The entries in the table are the lattice parameter a and shear modulus of 7 crystals with the wurtzite structure, computed with PBE+D3 in SIESTA 5.4.2.

| crystal | a (Å) | shear modulus (GPa) |
|---|---|---|
| AlN | 3.12 | 119.60 |
| GaN | 3.21 | 107.51 |
| InN | 3.59 | 48.23 |
| ZnO | 3.28 | 31.98 |
| CdS | 4.16 | 14.69 |
| CdSe | 4.34 | 11.51 |
| CdTe | 4.62 | 9.32 |

On the whole, the lattice parameter a is smaller where the shear modulus is higher. InN and ZnO go against this trend. InN has the higher shear modulus of the two (48.23 GPa against 31.98 GPa), yet its lattice parameter a, 3.59 Å, is larger than that of ZnO, 3.28 Å. If we separate the 3 crystals that contain nitrogen from the others, their mean shear modulus is 91.78 GPa against 16.88 GPa.